Below are transverse speed of sound and mean nearest-neighbour distance of 10 crystals of three elements. None of the values is measured. They were computed in UPET 0.3.1 with PET-OMAD-S+D3(BJ). The mean atomic mass column needs no calculation. The formula alone fixes it.

```
crystal       structure  transverse speed of sound (km/s)  mean atomic mass (u)  mean nearest-neighbour distance (Å)
MgSnN2            I-42d                              3.36                 42.76                                2.067
ScAlN2           P4/mmm                              6.71                 24.99                                2.126
B4As3N            P-43m                              5.07                 35.25                                1.819
Hf5GeN8              Pm                              2.36                 76.94                                1.986
HfSi7C8              Pm                              5.26                 29.45                                1.884
Al2In3As5          Imm2                              2.32                 77.30                                2.486
Si7GeC8              Pm                              6.89                 22.83                                1.878
TiSnO4             Cmmm                              3.11                 38.43                                1.968
LaOF       half-Heusler                              5.14                 57.97                                2.487
ZnCd2S3            Imm2                              2.07                 64.40                                2.368
```

For transverse speed of sound, Si7GeC8 leads with 6.89 km/s. ZnCd2S3 comes last with 2.07 km/s. Sorting by mean atomic mass roughly reverses the order by transverse speed of sound. The crystals with a higher mean atomic mass mostly show a lower transverse speed of sound. The trend fails for LaOF and TiSnO4. By mean atomic mass, LaOF is ahead: 57.97 u against 38.43 u. By transverse speed of sound, the result is higher for LaOF: 5.14 km/s against 3.11 km/s.